Using VASP with r2SCAN, density of states near the Fermi level and work function were calculated for 10 films that contain tin. The table gives the results. All calculations start from structures relaxed with PBEsol.

```
crystal         crystal structure                     film  DOS within 0.2 eV of the Fermi level (states/eV per atom)  work function (eV)
LiAuSn2(10-10)              P-3m1                   11.3 Å                                                       0.38                4.03
GaSn2Bi3(001)                   –  10 Å, Ga at the surface                                                       0.45                4.24
Si2GeSnC2(010)                 Cm                    5.2 Å                                                       0.34                5.10
Ge3Sn4(001)                  C2/m                   12.3 Å                                                       0.40                4.29
Ge4SnC(11-20)                P3m1                    7.7 Å                                                       0.30                4.31
MnSn2(101)                 I4/mcm                   10.3 Å                                                       0.58                4.33
SnBi(001)                       –  10 Å, Sn at the surface                                                       0.51                4.07
Ag4Au3Sn8(001)                  –  10 Å, Ag at the surface                                                       0.43                4.15
IrSn(10-10)             NiAs type                    3.5 Å                                                       1.01                4.64
CuAuSn2(010)                 Imm2                   15.7 Å                                                       0.42                4.61
```

Between Ge4SnC(11-20) (0.30 states/eV per atom) and IrSn(10-10) (1.01 states/eV per atom) lies the whole spread of density of states near the Fermi level in this table. For these entries, work function and density of states near the Fermi level appear unrelated. The work function hardly separates IrSn(10-10) (4.64 eV) from CuAuSn2(010) (4.61 eV), yet the density of states near the Fermi level does: 1.01 states/eV per atom against 0.42 states/eV per atom. Splitting the table, the 3 crystals that contain germanium give a mean density of states near the Fermi level of 0.35 states/eV per atom, and the remaining ones 0.54 states/eV per atom.